Below are the outward shift of the neighbours, defect formation energy and maximum shift of a host atom of 9 point defects in crystals that contain cadmium. They were calculated, not measured. The method was rev-vdW-DF2, and the program was VASP 6.6.1.

| crystal | crystal structure | defect | mean outward shift of neighbours (Å) | defect formation energy (eV) | max. shift of a host atom (Å) |
|---|---|---|---|---|---|
| CdSnTeSe | R3m | Te-on-Se antisite, cell of 28 atoms | 0.12 | 0.11 | 0.120 |
| Tl4CdCl4O | I4/mmm | Tl vacancy, cell of 29 atoms | 0.24 | 1.83 | 0.497 |
| CdSn5O6 | P4mm | Sn vacancy (site 3 of 5), cell of 23 atoms | -0.06 | 2.10 | 1.736 |
| CdPbSe2 | P3m1 | Se vacancy (site 2 of 4), cell of 31 atoms | -0.54 | 2.29 | 0.547 |
| CdPbSeS | R3m | S vacancy, cell of 27 atoms | -0.01 | 2.57 | 0.185 |
| Zn3CdCl8 | R-3m | Cl vacancy (next to 1 Cd and 2 Zn), cell of 23 atoms | -0.13 | 3.25 | 1.192 |
| Mg2CdSnO4 | Pm | O vacancy (next to 2 Cd, 1 Mg and 1 Sn), cell of 31 atoms | -0.09 | 3.80 | 0.419 |
| CdPbBr4 | P2/m | Pb vacancy, cell of 23 atoms | -0.04 | 4.08 | 0.210 |
| CdH2O2 | P-3m1 | Cd vacancy, cell of 29 atoms | 0.23 | 5.52 | 0.607 |

No clear tendency links the defect formation energy to the maximum shift of a host atom here. Split the table into the 3 crystals that contain selenium and the others. The mean defect formation energy is 1.66 eV in the first group. It is 3.43 eV in the second. The defect formation energy ranges from 0.11 eV for the Te-on-Se antisite in CdSnTeSe to 5.52 eV for the Cd vacancy in CdH2O2. The defects are neutral. Their energies refer to atoms exchanged with the pure elements.